# Calculated minimum direct gaps for crystals of two elements

I ran r2SCAN0 calculations in VASP for 12 crystals of two elements, and the table gives their minimum direct gaps. For the structures, I used the result of a relaxation with r2SCAN done before these runs. Unlike the other columns, the mean atomic mass follows from the formula alone and needs no calculation.

| crystal | structure | mean atomic mass (u) | minimum direct gap (eV) |
|---|---|---|---|
| AlN | NiAs type | 20.49 | 7.8 |
| HfO2 | Pca2_1 | 70.16 | 7.4 |
| MnF2 | P4_2/mnm | 30.98 | 6.2 |
| AlN | P6_3/mmc | 20.49 | 5.8 |
| FeF2 | P4_2/mnm | 31.28 | 4.9 |
| MgSe | NiAs type | 51.64 | 4.6 |
| GaS | Pnnm | 50.89 | 3.7 |
| Al2Ru | Fddd | 51.68 | 2.5 |
| Si3Ge | P2/m | 39.22 | 2.1 |
| GeTe | R3m | 100.11 | 1.7 |
| Si5Sn3 | Pmm2 | 62.07 | 1.1 |
| HgTe | zinc blende | 164.09 | 0.4 |

Crystals with a larger minimum direct gap mostly have a lower mean atomic mass. HfO2 does not follow this: its minimum direct gap is larger than that of Si3Ge (7.4 eV against 2.1 eV), yet its mean atomic mass is higher (70.16 u against 39.22 u). The minimum direct gap is largest for AlN (NiAs type) (7.8 eV) and smallest for HgTe (0.4 eV).